For 8 crystals that contain aluminium, the table gives the elastic constant C11 and shear modulus as obtained from SevenNet-0 calculations carried out with SevenNet. Unlike the other columns, the mean atomic mass needs no calculation. It is fixed by the formula alone.

| crystal | structure | C11 (GPa) | shear modulus (GPa) | mean atomic mass (u) |
|---|---|---|---|---|
| Al2SbAs | R3m | 83.0 | 21.8 | 62.7 |
| AlGaIn2S6 | P-6m2 | 92.5 | 19.6 | 51.9 |
| MgAl2S4 | spinel | 102.2 | 32.2 | 29.5 |
| Al6CoNiRu | P3m1 | 149.5 | 27.3 | 42.3 |
| AlCo | P2_13 | 215.6 | 45.1 | 43.0 |
| AlGaO3 | R3m | 298.4 | 83.2 | 28.9 |
| ZrHfAl4C5 | R3m | 331.5 | 102.8 | 39.8 |
| ScAl3O6 | R3 | 368.3 | 106.7 | 22.2 |

Crystals with a higher shear modulus tend to have a higher elastic constant C11 as well, although the trend is not without exceptions. Al2SbAs and AlGaIn2S6 show that the rule can fail. The shear modulus is higher for Al2SbAs (21.8 GPa) than for AlGaIn2S6 (19.6 GPa), whereas the elastic constant C11 is lower for Al2SbAs (83.0 GPa) than for AlGaIn2S6 (92.5 GPa). The elastic constant C11 ranges from 83.0 GPa for Al2SbAs to 368.3 GPa for ScAl3O6.